**Elastic constant C12, elastic constant C11, mean nearest-neighbour distance and elastic constant C44 of crystals of space group P-43m that contain sulfur**

Here we compare 6 crystals of space group P-43m that contain sulfur. For each one the table gives the elastic constant C12, elastic constant C11, mean nearest-neighbour distance and elastic constant C44. The values come from r2SCAN calculations in the unnamed plane-wave code.

```json
[
  {"crystal": "Li3CrS4", "C12 (GPa)": 3, "C11 (GPa)": 31.9, "mean nearest-neighbour distance (Å)": 2.2428, "C44 (GPa)": 3},
  {"crystal": "Li3NbS4", "C12 (GPa)": 1, "C11 (GPa)": 31.9, "mean nearest-neighbour distance (Å)": 2.3692, "C44 (GPa)": 4},
  {"crystal": "Li3VS4", "C12 (GPa)": 2, "C11 (GPa)": 33.3, "mean nearest-neighbour distance (Å)": 2.2646, "C44 (GPa)": 4},
  {"crystal": "FeCu3S4", "C12 (GPa)": 25, "C11 (GPa)": 81.3, "mean nearest-neighbour distance (Å)": 2.2463, "C44 (GPa)": 20},
  {"crystal": "Cu4SO", "C12 (GPa)": 92, "C11 (GPa)": 102.4, "mean nearest-neighbour distance (Å)": 1.8868, "C44 (GPa)": 2},
  {"crystal": "BeCu3S4", "C12 (GPa)": 77, "C11 (GPa)": 124.4, "mean nearest-neighbour distance (Å)": 2.1471, "C44 (GPa)": 42}
]
```

Li3NbS4 has the largest mean nearest-neighbour distance in the table, at 2.3692 Å. Cu4SO has the smallest, at 1.8868 Å. The elastic constant C12 and the mean nearest-neighbour distance tend to move in opposite directions. A higher elastic constant C12 usually goes with a smaller mean nearest-neighbour distance. Li3CrS4 has an elastic constant C12 of 3 GPa and a mean nearest-neighbour distance of 2.2428 Å. FeCu3S4 has a higher elastic constant C12, 25 GPa. Its mean nearest-neighbour distance, 2.2463 Å, is nonetheless larger. This pair goes against the trend.